What follows is a table of density of states near the Fermi level and work function for 11 films with (10-10) faces, computed with revPBE in SIESTA 5.4.2. Structures came from an earlier relaxation with PBE.

```
crystal,crystal structure,film,DOS within 0.2 eV of the Fermi level (states/eV per atom),work function (eV)
Ni(10-10),–,"9 Å, Ni at the surface",1.87,4.64
Ni3Pt(10-10),–,"9 Å, Pt at the surface",1.70,5.30
Ni3Cu(10-10),–,"9 Å, Cu at the surface",1.61,4.72
Ni3Au(10-10),–,"9 Å, Au at the surface",1.59,5.06
ZnCo(10-10),P6/mmm,7.1 Å,0.92,4.17
Cu5W(10-10),P6_322,11.7 Å,0.83,3.85
Nb2C(10-10),CdI2 type,10.9 Å,0.64,2.58
Re2N(10-10),P6_3/mmc,9.9 Å,0.55,4.82
Al5W(10-10),P6_322,8.5 Å,0.49,3.90
HfTi2C3(10-10),P-3m1,10.9 Å,0.47,3.45
Ta2VC3(10-10),P-3m1,5.4 Å,0.38,3.82
```

The highest density of states near the Fermi level in the table belongs to Ni(10-10) at 1.87 states/eV per atom, and the lowest to Ta2VC3(10-10) at 0.38 states/eV per atom. Mostly, the crystals with a higher density of states near the Fermi level also show a larger work function. Against the tendency, Ni(10-10) and Ni3Au(10-10) stand the other way round in work function: Ni(10-10) has the higher density of states near the Fermi level (1.87 states/eV per atom vs. 1.59 states/eV per atom), but a work function of 4.64 eV, which is smaller than 5.06 eV. If you take the 4 crystals that contain nickel, their density of states near the Fermi level averages 1.69 states/eV per atom, while the rest come to 0.61 states/eV per atom.